Calculated values of gap between filled and empty levels and outward shift of the neighbours for point defects in crystals that contain germanium

This table collects our PBE+D3(BJ) results for the gap between filled and empty levels and outward shift of the neighbours of 8 point defects in crystals that contain germanium. We run all calculations in VASP 6.6.1.

```
crystal     crystal structure                                             defect  gap between filled and empty levels (eV)  mean outward shift of neighbours (Å)
GeSnO4                   Cmmm                Sn-on-Ge antisite, cell of 24 atoms                                      1.08                                  0.10
Ge2CO2                  I-4m2                 Ge-on-C antisite, cell of 25 atoms                                      0.36                                  0.32
GeSnSe3S                 P3m1                Sn-on-Ge antisite, cell of 24 atoms                                      0.18                                  0.09
GeSn2Se6                 C2/m                Ge-on-Sn antisite, cell of 27 atoms                                      0.03                                 -0.11
GeSnSeS3                 P3m1                Ge-on-Se antisite, cell of 24 atoms                                      0.00                                  0.05
GeSeS                    P3m1          S vacancy (site 2 of 2), cell of 23 atoms                                      0.00                                  0.09
Be2SiGeAs4                I-4  Si-on-Be antisite (site 2 of 2), cell of 40 atoms                                      0.00                                  0.13
GeSn3Se8                 P2/m         Sn vacancy (site 3 of 3), cell of 23 atoms                                      0.00                                  0.19
```

No clear tendency connects outward shift of the neighbours and gap between filled and empty levels in the table. Among the crystals that contain selenium, 5 in all, the mean gap between filled and empty levels is 0.04 eV. For the rest it is 0.48 eV.